### The ionisation energy, electron affinity and minimum direct gap of films with (110) faces

We calculate the ionisation energy, electron affinity and minimum direct gap of 11 films with (110) faces with PBEsol in Quantum ESPRESSO 7.5, and the following table reports the results.

\begin{tabular}{lrrrrr}
\hline
crystal & crystal structure & film & ionisation energy (eV) & electron affinity (eV) & minimum direct gap (eV) \\
\hline
PbSe(110) & – & 9 Å, Pb at the surface & 4.76 & 3.7 & 1.070 \\
CsCl(110) & – & 14 Å, Cl at the surface & 5.46 & 1.0 & 4.501 \\
HfSnS4(110) & Imma & 5.1 Å & 5.99 & 4.9 & 1.201 \\
Mg2ZnCdO4(110) & P4mm & 4.4 Å & 5.02 & 3.5 & 2.001 \\
InAlN2(110) & P4/mmm & 6.6 Å & 3.72 & 3.5 & 1.499 \\
Cs5Cl3F2(110) & – & 14 Å, F at the surface & 4.39 & 0.7 & 3.679 \\
C(110) & diamond & 10.1 Å, H-capped & 3.08 & 1.0 & 2.100 \\
GaAlN2(110) & P4/mmm & 4.1 Å & 4.48 & 3.4 & 2.048 \\
Li2S(110) & antifluorite & 4.0 Å & 5.24 & 1.8 & 3.461 \\
CdO(110) & zinc blende & 7.2 Å & 5.77 & 5.2 & 0.598 \\
Si(110) & C2/m & 13.9 Å, H-capped & 4.67 & 3.7 & 1.308 \\
\hline
\end{tabular}

For the minimum direct gap, CsCl(110) marks the upper end of the table at 4.501 eV, and CdO(110) marks the lower end at 0.598 eV. The minimum direct gap and the electron affinity largely run against each other: where the minimum direct gap is larger, the electron affinity is usually smaller. Compare CsCl(110) with Cs5Cl3F2(110). The minimum direct gap of CsCl(110) is larger (4.501 eV against 3.679 eV), while its electron affinity is larger (1.0 eV against 0.7 eV).